For 11 point defects in crystals that contain gallium, the table gives the defect formation energy, maximum shift of a host atom and outward shift of the neighbours that GPAW 26.7.0 yields at the LDA level.

```
crystal	crystal structure	defect	defect formation energy (eV)	max. shift of a host atom (Å)	mean outward shift of neighbours (Å)
GaCu2BSe4	I-4	Ga-on-B antisite, cell of 32 atoms	-0.90	0.297	0.293
Al2GaAs3	P3m1	As-on-Al antisite (site 2 of 2), cell of 24 atoms	2.26	0.121	0.117
GaP	R-3m	Ga-on-P antisite, cell of 28 atoms	1.23	0.090	0.070
Ga3Ru	P4_2/mnm	Ga vacancy (2-fold site), cell of 31 atoms	2.30	0.117	0.064
Ga3InAs4	P-4m2	Ga-on-As antisite (next to 2 Ga and 2 In), cell of 32 atoms	1.60	0.076	-0.009
Ga2Cu	P4/mmm	Ga vacancy, cell of 23 atoms	1.05	0.140	-0.071
ZnGa2Se2S2	Cmm2	Se vacancy, cell of 27 atoms	2.43	0.541	-0.126
BeGaAgS3	P-1	Be-on-Ag antisite, cell of 36 atoms	-0.55	1.313	-0.165
Al2GaP3	P3m1	P vacancy (next to 3 Al and 1 Ga), cell of 23 atoms	3.87	0.497	-0.166
Al3Ga4As7	Cm	As vacancy (site 4 of 7), cell of 27 atoms	3.20	0.909	-0.233
KGa3	I-4m2	Ga vacancy (4-fold site), cell of 23 atoms	0.99	0.568	-0.566
```

- A larger outward shift of the neighbours tends to go with a smaller maximum shift of a host atom in this set.
- One exception involves the Ga-on-B antisite in GaCu2BSe4 and the Ga-on-As antisite in Ga3InAs4. The outward shift of the neighbours of the Ga-on-B antisite in GaCu2BSe4 is larger (0.293 Å against −0.009 Å), but its maximum shift of a host atom is larger (0.297 Å against 0.076 Å).
- The tendency also fails for the Be-on-Ag antisite in BeGaAgS3 and the Ga vacancy in KGa3. Here the Be-on-Ag antisite in BeGaAgS3 reaches −0.165 Å in outward shift of the neighbours against −0.566 Å for the Ga vacancy in KGa3, so its outward shift of the neighbours is larger, yet its maximum shift of a host atom is larger, with 1.313 Å against 0.568 Å.
- The outward shift of the neighbours barely separates the Be-on-Ag antisite in BeGaAgS3 (−0.165 Å) from the P vacancy in Al2GaP3 (−0.166 Å), yet their maximum shift of a host atom differs clearly, at 1.313 Å and 0.497 Å.